## Band gap, minimum optical phonon frequency, density and maximum zone-centre phonon frequency without LO shift of crystals of space group P-43m

This table gives band gap, minimum optical phonon frequency, density and maximum zone-centre phonon frequency without LO shift for 11 crystals of space group P-43m. Calculations done in the unnamed code at the HSE06 level.

```
crystal      band gap (eV)  min. optical phonon at Γ (cm⁻¹)  density (g/cm³)  max. phonon at Γ, no LO shift (cm⁻¹)
Hf4PdPt3Ge4           1.19                              100            12.25                                   216
In7Au4Pd              0.00                               13            10.21                                   156
In7Au4Sn              0.00                               54             9.92                                   146
In7Au4Sb              0.00                               50             9.80                                   144
Zr4PdPt3Ge4           1.29                              105             9.65                                   246
Ti4PdPt3Ge4           1.37                              111             9.38                                   298
AlIn3N4               1.55                              127             6.33                                   653
BeCu3Te4              0.00                               63             6.04                                   475
Mg3CdTe4              2.70                               47             4.23                                   269
Mg3ZnTe4              2.75                               58             4.14                                   275
Mg3BeTe4              3.26                               60             4.02                                   404
```

Crystals with a higher density mostly have a smaller band gap. Not without exceptions. Zr4PdPt3Ge4 and BeCu3Te4 go against this. Density: 9.65 g/cm³ for Zr4PdPt3Ge4, 6.04 g/cm³ for BeCu3Te4. Band gap: 1.29 eV for Zr4PdPt3Ge4, 0.00 eV for BeCu3Te4. So Zr4PdPt3Ge4 has the higher density but the larger band gap. Hf4PdPt3Ge4 and In7Au4Sb are another exception. Hf4PdPt3Ge4 has the higher density (12.25 g/cm³ against 9.80 g/cm³), but its band gap is larger (1.19 eV against 0.00 eV). Band gap along one group of the periodic table: Ti4PdPt3Ge4 1.37 eV, Zr4PdPt3Ge4 1.29 eV, Hf4PdPt3Ge4 1.19 eV. Steady fall.